**Crystals that contain germanium: calculated Young's modulus and Fermi velocity**

The Young's modulus and Fermi velocity of 10 crystals that contain germanium are listed below. They were computed with VASP, using PBE.

| crystal | Young's modulus (GPa) | mean Fermi velocity (×10⁵ m/s) |
|---|---|---|
| Cu3Ge (Cu3Au type) | 111 | 9.668 |
| CaGe2 (I4/mmm) | 46 | 8.650 |
| PtGe (CsCl type) | 23 | 7.624 |
| ZrTaGe2 (Pmmm) | 155 | 5.772 |
| WSiGe (I4mm) | 367 | 4.773 |
| TiVGe2 (Pmm2) | 155 | 3.906 |
| ZnRhIrGe (F-43m) | 125 | 3.691 |
| CoPdSiGe (P4mm) | 116 | 3.555 |
| NbGe2Sn (P-4m2) | 16 | 3.508 |
| ZrTiGe2 (P4/mmm) | 97 | 3.352 |

The data give no clear trend between the Fermi velocity and the Young's modulus. The Young's modulus of WSiGe is 367 GPa, the highest in the table. The Young's modulus of NbGe2Sn is 16 GPa, the lowest.